We calculated the density of states near the Fermi level and maximum shift of a host atom of 8 point defects in crystals that contain tungsten with PBE, running the calculations in the unnamed plane-wave code. The table gathers the results.

| crystal | crystal structure | defect | DOS within 0.4 eV of the Fermi level (states/eV per atom) | max. shift of a host atom (Å) |
|---|---|---|---|---|
| HfWN2 | P-6m2 | Hf-on-W antisite, cell of 36 atoms | 0.2 | 0.063 |
| Ti3WC4 | R-3m | C interstitial, cell of 33 atoms | 0.3 | 0.479 |
| TaW2Mo2N5 | P3m1 | W vacancy (site 1 of 2), cell of 39 atoms | 0.4 | 0.154 |
| VW2N3 | Amm2 | N vacancy (next to 4 V and 2 W), cell of 29 atoms | 0.5 | 0.052 |
| TaW2 | Fmmm | Ta vacancy, −1.2% biaxial strain in the (001) plane, cell of 35 atoms | 0.6 | 0.117 |
| Ti3WC2 | Ima2 | Ti vacancy (site 2 of 2), cell of 23 atoms | 0.6 | 0.107 |
| NbWMo2 | Cmm2 | Mo vacancy (8-fold site), cell of 35 atoms | 0.6 | 0.047 |
| Tl2WCl6 | Fm-3m | W-on-Tl antisite, cell of 36 atoms | 0.8 | 0.355 |

The largest maximum shift of a host atom belongs to the C interstitial in Ti3WC4 (0.479 Å), the smallest to the Mo vacancy in NbWMo2 (0.047 Å). If you look for a link between density of states near the Fermi level and maximum shift of a host atom here, you will not find a clear one.